# Calculated distance to the site's neighbours, change in volume per atom and substitution energy for fluorine-doped crystals that contain oxygen

For 11 fluorine-doped crystals that contain oxygen, the distance to the site's neighbours, change in volume per atom and substitution energy were calculated with SevenNet-l3i5 using SevenNet, and the table gives the results.

| crystal | crystal structure | defect | mean distance to neighbours (Å) | change in volume (%) | substitution energy (eV) |
|---|---|---|---|---|---|
| TaNbO5 | P2/m | F-doped, cell of 28 atoms | 2.1002 | 0.797 | -0.377 |
| Al2O3 | R-3c | F-doped, cell of 40 atoms | 2.0782 | 1.412 | 1.942 |
| SiGeO4 | C2 | F-doped, cell of 36 atoms | 1.7812 | 1.591 | 1.320 |
| Ga2CO | R3m | F-doped, cell of 28 atoms | 2.3384 | 2.658 | 0.432 |
| CuO | P4_2/mmc | F-doped, cell of 32 atoms | 2.0781 | 1.074 | -0.735 |
| Sr3Ti2SnO9 | P4/mmm | F-doped, cell of 30 atoms | 2.2119 | 1.644 | -0.534 |
| ZrTiO4 | C2/m | F-doped, cell of 36 atoms | 2.1496 | 0.725 | -0.400 |
| ZrHfO4 | Pc | F-doped, cell of 24 atoms | 2.2275 | 0.814 | 0.483 |
| Ba3ZrTi2O9 | Cmm2 | F-doped, cell of 30 atoms | 2.2281 | 0.862 | -0.704 |
| CsO2 | I4/mmm | F-doped, −2% biaxial strain in the (001) plane, cell of 24 atoms | 1.5879 | 0.972 | -0.720 |
| ZrO2 | P2_1/c | F-doped, cell of 24 atoms | 2.2442 | 0.667 | 0.409 |

Sorting by the distance to the site's neighbours leaves the substitution energy without a clear pattern. Of all entries, F-doped Ga2CO reaches the largest distance to the site's neighbours (2.3384 Å) and F-doped CsO2 the smallest (1.5879 Å). For F-doped Ba3ZrTi2O9, the distance to the site's neighbours is 2.2281 Å and the substitution energy -0.704 eV. For F-doped ZrO2, these are 2.2442 Å and 0.409 eV, close in the first but not in the second. All defects are neutral, with energies given for atoms exchanged with the pure elements.